# Crystals of space group P-3: formation energy, mean nearest-neighbour distance and density

For 13 crystals of space group P-3, the formation energy, mean nearest-neighbour distance and density given below were calculated at the MACE-MPA-0 level using MACE. The values of mean atomic mass derive from the composition, not from the calculations.

```
crystal       formation energy (eV/atom)  mean nearest-neighbour distance (Å)  density (g/cm³)  mean atomic mass (u)
K2TiSb2S6                          -0.86                                2.640             3.18                  51.1
K2TeO3                             -1.66                                2.193             3.32                  42.3
LaYCl6                             -2.46                                2.830             3.50                  55.1
K3NaTe2O6                          -1.64                                2.176             3.54                  41.0
K2HfSb2S6                          -0.96                                2.657             3.73                  63.0
BaLi2MgP2O8                        -2.77                                1.756             3.75                  26.1
KNa3Te2O6                          -1.60                                2.114             3.78                  38.3
Na2TeO3                            -1.61                                2.082             3.90                  36.9
BaLi2MgAs2O8                       -2.20                                1.874             4.30                  32.4
La2Br3Cl3                          -2.38                                2.981             4.34                  78.0
TiTl2As2S6                         -0.53                                2.469             4.72                  72.6
K2Si2Pb2O7                         -2.27                                1.920             4.84                  50.8
K2Ge2Pb2O7                         -1.76                                2.006             5.08                  57.7
```

In terms of mean nearest-neighbour distance, La2Br3Cl3 (2.981 Å) and BaLi2MgP2O8 (1.756 Å) mark the two ends of the range. In general, the mean atomic mass is higher where the mean nearest-neighbour distance is larger, although the trend is not strict. K2TeO3 and K2Ge2Pb2O7 run against this tendency. The mean nearest-neighbour distance of K2TeO3 is larger (2.193 Å against 2.006 Å), yet its mean atomic mass is lower (42.3 u against 57.7 u).